We worked through 10 crystals of space group C2 in UPET, computing the mean nearest-neighbour distance, bulk modulus, formation energy and shear modulus of each with PET-OMat-S, and the results went into the table below.

```
crystal	mean nearest-neighbour distance (Å)	bulk modulus (GPa)	formation energy (eV/atom)	shear modulus (GPa)
ZrHfTi2Si6Ge2	2.623	124	-0.47	86.72
Ta3Si5Ge	2.586	175	-0.42	123.82
Al2Ga2Sb3As	2.581	50	-0.20	30.71
VCoNi3Mo	2.526	214	-0.12	86.16
Al7Sb4P3	2.480	61	-0.32	35.24
AlGa2In3P6	2.445	68	-0.34	37.45
VCrP8	2.234	111	-0.32	74.89
Sc4AlInN6	2.184	194	-1.41	124.44
TiMoN	2.058	196	-0.86	79.40
Si3Pb2C5	1.974	154	0.49	117.19
```

For shear modulus, the range ran from 30.71 GPa for Al2Ga2Sb3As up to 124.44 GPa for Sc4AlInN6. Crystals whose bulk modulus was higher usually had a shear modulus that was higher as well, with some exceptions. Take VCoNi3Mo and Ta3Si5Ge. VCoNi3Mo had a higher bulk modulus (214 GPa vs. 175 GPa) but a lower shear modulus (86.16 GPa vs. 123.82 GPa), which went against the trend. Among the 3 crystals that contain phosphorus, the average shear modulus was 49.19 GPa, against 92.63 GPa among all the others. Sc4AlInN6 and TiMoN had nearly the same bulk modulus, 194 GPa and 196 GPa, but clearly different shear moduli, 124.44 GPa and 79.40 GPa.